The table below gives the calculated density, formation energy and volume per atom of 10 crystals of space group Pnma, obtained with SevenNet-0 in SevenNet 0.13.0. The mean atomic mass is not a calculated result but follows from the formula.

| crystal | density (g/cm³) | formation energy (eV/atom) | volume per atom (Å³) | mean atomic mass (u) |
|---|---|---|---|---|
| Al2SiO5 | 3.139 | -2.97 | 10.71 | 20.26 |
| TiB | 4.583 | -0.90 | 10.63 | 29.34 |
| Fe3B | 7.538 | -0.30 | 9.82 | 44.59 |
| LaScO3 | 5.672 | -3.58 | 13.58 | 46.37 |
| NiGe | 7.991 | -0.31 | 13.64 | 65.66 |
| HfO2 | 11.507 | -3.46 | 10.12 | 70.16 |
| PdGe | 8.933 | -0.46 | 16.64 | 89.53 |
| HfPdSi | 10.616 | -0.96 | 16.32 | 104.33 |
| Cs2Se | 4.094 | -1.07 | 46.62 | 114.93 |
| PtGe | 13.183 | -0.49 | 16.86 | 133.86 |

At the top end, Fe3B reaches a formation energy of -0.30 eV/atom, and at the bottom end LaScO3 has -3.58 eV/atom. In this table there is no clear relation between density and formation energy.

Averaged over the 3 crystals that contain oxygen, the formation energy is -3.34 eV/atom. For the others it is -0.64 eV/atom. In NiGe -0.31 eV/atom, PdGe -0.46 eV/atom, PtGe -0.49 eV/atom, where one element moves down its group, the formation energy goes down at every step.